A table of crystals that contain lanthanum and their formation energy and minimum direct gap

Here are 7 crystals that contain lanthanum with their formation energy and minimum direct gap. None of these numbers were measured. They come from PBE calculations run in GPAW 26.7.0. No calculation went into the mean atomic mass. The formula determines it.

```
crystal     structure  formation energy (eV/atom)  minimum direct gap (eV)  mean atomic mass (u)
LaScO3           P2/m                      −3.320                     3.12                 46.37
LaTa2AlO8          C2                      −2.899                     3.56                 54.65
LaMgTlMoO6      F-43m                      −2.240                     1.63                 55.95
NaLaSeO           R3m                      −2.111                     2.08                 64.22
LaTaPb2O6        C2/m                      −2.283                     2.04                 83.03
CsLaTeSe         Pmm2                      −1.391                     1.81                119.60
La2CdTe4        I-42d                      −1.157                     0.53                128.66
```

Crystals with a higher formation energy mostly have a higher mean atomic mass as well. The rule is not strict, though. LaMgTlMoO6 and LaTaPb2O6 go against the trend. The formation energy is −2.240 eV/atom for LaMgTlMoO6 and −2.283 eV/atom for LaTaPb2O6. But the mean atomic mass is 55.95 u for LaMgTlMoO6 and 83.03 u for LaTaPb2O6, so it is lower for LaMgTlMoO6.